We calculated the density and volume per atom of 10 crystals of space group R3m with PBE in VASP 6.6.1. The table reports the results. Unlike the other columns, the mean atomic mass requires no calculation beyond the formula.

```
crystal   mean atomic mass (u)  density (g/cm³)  volume per atom (Å³)
ZrBrCl3                     55            1.778                  51.8
GaAgI3                     112            4.798                  38.6
RbTlS                      107            4.790                  37.2
Pr4Hg                      153            7.137                  35.6
MgGeSb2                     85            4.294                  32.9
Zn2Cl                       55            3.696                  24.9
MgGe3N                      51            4.167                  20.4
SiP7                        31            3.132                  16.2
NaF                         21            2.433                  14.3
ZrAl3B3N                    27            3.276                  13.8
```

- Among these crystals, ZrBrCl3 reaches the largest volume per atom. The crystal with the smallest volume per atom is ZrAl3B3N.
- The volume per atom and the mean atomic mass mostly rise together in this table.
- One exception is ZrBrCl3. Its volume per atom of 51.8 Å³ exceeds the 35.6 Å³ of Pr4Hg, but its mean atomic mass (55 u) is lower than that of Pr4Hg (153 u).